## A table of crystals of space group P2_1/c that contain oxygen with their density and volume per atom

For 11 crystals of space group P2_1/c that contain oxygen, the table gives the density and volume per atom. These are calculated values, obtained with PET-MAD-S 1.6 in UPET. Note the difference in origin: the mean atomic mass follows from the formula, while the other values were calculated.

<table>
<tr><th>crystal</th><th>density (g/cm³)</th><th>volume per atom (Å³)</th><th>mean atomic mass (u)</th></tr>
<tr><td>AlWO4</td><td>7.5</td><td>10.1</td><td>45.80</td></tr>
<tr><td>Cd3TeO6</td><td>7.4</td><td>12.5</td><td>56.08</td></tr>
<tr><td>K2CO3</td><td>2.5</td><td>15.5</td><td>23.03</td></tr>
<tr><td>LiBO2</td><td>2.2</td><td>9.2</td><td>12.44</td></tr>
<tr><td>TaAsO</td><td>9.8</td><td>15.3</td><td>90.62</td></tr>
<tr><td>Pb2O3</td><td>9.8</td><td>15.7</td><td>92.48</td></tr>
<tr><td>HfO2</td><td>10.1</td><td>11.6</td><td>70.16</td></tr>
<tr><td>WO2</td><td>12.1</td><td>9.8</td><td>71.95</td></tr>
<tr><td>ZrO2</td><td>5.8</td><td>11.8</td><td>41.07</td></tr>
<tr><td>TiO2</td><td>4.5</td><td>9.8</td><td>26.62</td></tr>
<tr><td>ZrHfO4</td><td>7.3</td><td>12.7</td><td>55.62</td></tr>
</table>

Of all the crystals in the table, WO2 has the highest density, 12.1 g/cm³, and LiBO2 the lowest, 2.2 g/cm³. In most of the table, the density grows with the mean atomic mass, so that a higher mean atomic mass tends to come with a higher density.

Pb2O3 and WO2 go against the tendency. Although the mean atomic mass of Pb2O3 is higher (92.48 u versus 71.95 u), its density is lower than that of WO2 (9.8 g/cm³ versus 12.1 g/cm³). One might expect Pb2O3 to be denser than WO2, since its atoms are heavier. Each atom, however, occupies more room (15.7 Å³ compared with 9.8 Å³), and this is why Pb2O3 ends up less dense. The series TiO2 4.5 g/cm³, ZrO2 5.8 g/cm³, HfO2 10.1 g/cm³ differs in one element only, taken from successive rows of one group. The density rises at every step.